## Films with (0001) faces that contain oxygen compared by ionisation energy, electron affinity and minimum direct gap

This table gives calculated ionisation energy, electron affinity and minimum direct gap of 18 films with (0001) faces that contain oxygen. The calculations were done with HSE06@PBE in GPAW. The calculations start from structures that had already been relaxed with PBE.

```
crystal	crystal structure	film	ionisation energy (eV)	electron affinity (eV)	minimum direct gap (eV)
LuGa3O6(0001)	–	9 Å, Lu at the surface	4.4	1.17	3.3
Y2O3(0001)	R-3c	12.7 Å	4.7	0.96	3.8
Al2GaBiO6(0001)	–	9 Å, Bi at the surface	5.7	0.94	4.8
Rh2O3(0001)	R-3c	9.3 Å	6.0	4.37	1.7
MgGeO3(0001)	R-3	4.6 Å	6.4	1.57	4.9
MgSiO3(0001)	R-3	18.3 Å	6.5	0.89	5.8
Ga3InO6(0001)	–	9 Å, In at the surface	6.7	3.39	3.3
Si2SeO3(0001)	–	7 Å, Se at the surface	7.1	3.70	3.4
Mg3Zn2O5(0001)	–	11 Å, Zn at the surface	7.2	3.57	3.8
In2O3(0001)	R-3c	12.3 Å	7.4	4.84	2.6
Al2O3(0001)	R-3c	13.1 Å	7.8	1.40	6.4
AlGaO3(0001)	R-3	17.9 Å	7.9	2.57	5.3
Si2SO3(0001)	–	7 Å, S at the surface	8.0	3.93	4.0
Ga2O3(0001)	R-3c	9.1 Å	8.2	3.90	4.3
ZnSnO3(0001)	R-3	9.5 Å	8.3	4.72	3.6
SnO2(0001)	P3_121	8.5 Å	8.9	5.62	3.4
GeO2(0001)	P3_121	11.5 Å	9.7	4.60	5.4
SiO2(0001)	P3_221	9.2 Å	9.8	4.27	5.5
```

SnO2(0001) and MgSiO3(0001) mark the two ends of the range in electron affinity, with 5.62 eV and 0.89 eV. In general, the ionisation energy increases with the electron affinity, though not in every case. Compare Rh2O3(0001) and Al2O3(0001). With 4.37 eV, the electron affinity of Rh2O3(0001) is larger than the 1.40 eV of Al2O3(0001), yet its ionisation energy, 6.0 eV, is lower than 7.8 eV. In2O3(0001) and Ga2O3(0001) also run against the trend. The electron affinity of In2O3(0001) is larger (4.84 eV against 3.90 eV), but the ionisation energy of In2O3(0001), 7.4 eV, is lower than the 8.2 eV found for Ga2O3(0001).